Crystals that contain selenium compared by bulk modulus, Fermi velocity, Young's modulus and mean nearest-neighbour distance

Using GPAW with PBEsol, we calculated the bulk modulus, Fermi velocity, Young's modulus and mean nearest-neighbour distance of 7 crystals that contain selenium. Here are the numbers.

| crystal | bulk modulus (GPa) | mean Fermi velocity (×10⁵ m/s) | Young's modulus (GPa) | mean nearest-neighbour distance (Å) |
|---|---|---|---|---|
| ZrSe (NiAs type) | 131.7 | 3.801 | 204 | 2.7212 |
| ScSe (rock salt) | 92.5 | 6.730 | 114 | 2.6958 |
| CuSe (rock salt) | 105.9 | 8.585 | 98 | 2.5272 |
| MnSe (rock salt) | 59.8 | 5.744 | 94 | 2.6185 |
| LaSe (rock salt) | 77.9 | 6.881 | 90 | 3.0113 |
| WSe3 (ReO3 type) | 84.1 | 5.985 | 84 | 2.4438 |
| MnZnSe2 (P-3m1) | 69.8 | 3.303 | 53 | 2.6480 |

As a rule of thumb for this table, the higher the Young's modulus, the higher the bulk modulus, although the trend is not strict. The trend does not hold for MnSe and WSe3. The Young's modulus is 94 GPa for MnSe and 84 GPa for WSe3, while the bulk modulus is 59.8 GPa for MnSe, which is lower than the 84.1 GPa of WSe3.